Films that contain germanium: calculated mean nearest-neighbour distance, ionisation energy, band gap and surface energy

The following table gathers calculated values of the mean nearest-neighbour distance, ionisation energy, band gap and surface energy for 9 films that contain germanium. All of them come from PBE calculations carried out in the unnamed plane-wave code.

```
crystal	crystal structure	film	mean nearest-neighbour distance (Å)	ionisation energy (eV)	band gap (eV)	surface energy (J/m²)
Ge2Sn2C(010)	Cm	7.9 Å	2.3015	4.32	0.153	0.41
Si2GeC(100)	Pmn2_1	10.0 Å	2.0059	4.84	0.373	0.45
MgGeN2(11-20)	P3m1	8.1 Å	1.8715	4.93	0.760	1.06
K2Au2GeSe4(001)	Fddd	11.8 Å	2.6574	4.94	1.502	0.13
ZrGeTe4(110)	Cmc2_1	3.9 Å	2.7010	5.03	1.200	0.31
Cu2GeS3(010)	Cc	17.0 Å	2.2631	5.04	0.315	0.38
Li2GeO3(100)	Cmc2_1	4.8 Å	1.8033	6.07	3.572	0.55
GeSnO4(001)	P2_1/c	10.3 Å	1.8833	7.20	1.106	1.20
SiGeO4(001)	P2_1	14.3 Å	1.6536	8.08	2.777	1.41
```

On the whole, the ionisation energy is higher in crystals whose band gap is larger, although not in every case. A counterexample is provided by MgGeN2(11-20) and Cu2GeS3(010). With a band gap of 0.760 eV, MgGeN2(11-20) lies above Cu2GeS3(010) at 0.315 eV, but its ionisation energy, at 4.93 eV, is lower than the 5.04 eV found for Cu2GeS3(010).

In this set, no crystal exceeds Li2GeO3(100) in band gap (3.572 eV), and none falls below Ge2Sn2C(010) (0.153 eV). Averaged over the 3 crystals that contain oxygen, the band gap is 2.485 eV, compared with 0.717 eV for the remaining ones.